**Calculated mean nearest-neighbour distance and surface energy of films with (100) faces**

We report the calculated mean nearest-neighbour distance and surface energy of 15 films with (100) faces. All values come from PET-OMat-S runs in UPET 0.3.1.

```
crystal,crystal structure,film,mean nearest-neighbour distance (Å),surface energy (J/m²)
TaAs2(100),C2/m,8.1 Å,2.6243,1.22
IrTe2(100),C2/m,10.1 Å,2.6076,0.52
Hf2GaSi(100),Pmn2_1,5.6 Å,2.5992,1.87
TaNbRu2(100),P2/m,4.5 Å,2.5874,2.01
FeBiI(100),Pmn2_1,9.3 Å,2.5673,0.47
NbReSi4(100),C2/m,4.0 Å,2.5665,2.00
Al4CuIr(100),I422,9.1 Å,2.4980,1.41
TaNbP2(100),Imm2,9.9 Å,2.4926,2.57
NbPSe(100),Immm,8.6 Å,2.4670,1.07
CoCu(100),C2/m,16.4 Å,2.4264,1.76
CuSe2(100),Pnnm,10.1 Å,2.4011,0.39
CoGe(100),C2/m,5.7 Å,2.3636,1.66
LaNi2P2(100),I4/mmm,4.0 Å,2.3267,1.18
Hf2VC3(100),C2/m,20.3 Å,2.1662,1.54
FeCoN(100),Pmn2_1,7.0 Å,1.8355,1.63
```

The mean nearest-neighbour distance and the surface energy show no clear relation in this table. The mean nearest-neighbour distance spans from 1.8355 Å for FeCoN(100) to 2.6243 Å for TaAs2(100). With similar mean nearest-neighbour distances of 2.6076 Å and 2.5992 Å, IrTe2(100) and Hf2GaSi(100) still differ markedly in surface energy: 0.52 J/m² against 1.87 J/m².